Data set on crystals that contain indium, with elastic constant C13 and elastic constant C12

Listed are 17 crystals that contain indium with their elastic constant C13 and elastic constant C12, as calculated in UPET with PET-MAD-S 1.6. Calculations of this kind do not show whether all of these crystals can be made, and some of them exist only on paper.

```
crystal             C13 (GPa)  C12 (GPa)
Al2In (CdI2 type)          53       60.2
In2TeC (R3m)               29       33.3
Ga2In2P3F3 (R3)            20       45.0
InCuAg2 (I-4m2)            88       84.3
ScAlIn4N6 (P3m1)          101      108.8
CaLiInF6 (P-31c)           49       46.8
Y2ScInN4 (R-3m)            83       94.7
AlGa4In3As8 (P3m1)         28       41.5
InAgS2 (I-42d)             50       51.8
InB4N5 (R3m)              113      128.4
AlInBN3 (P3m1)            121      469.5
MgIn2As2 (R-3m)            34       35.1
Ga2InN3 (I4/mmm)          168       71.3
In4BSb2P3 (R3m)            40       60.0
YInMoSiS8 (I-4m2)          47       28.4
Al2InBSb4 (R3m)            31       31.4
AlInP2 (P3m1)              35       53.4
```

Where the elastic constant C13 was higher, the elastic constant C12 was mostly higher too. YInMoSiS8 and Ga2In2P3F3 did not fit the tendency. YInMoSiS8 had the higher elastic constant C13, 47 GPa against 20 GPa, and still the lower elastic constant C12, 28.4 GPa against 45.0 GPa. The highest elastic constant C13 was found for Ga2InN3, at 168 GPa. The lowest elastic constant C13 was that of Ga2In2P3F3, at 20 GPa. Crystals that contain nitrogen, 5 in all, averaged 117 GPa in elastic constant C13, against 42 GPa for the remaining ones.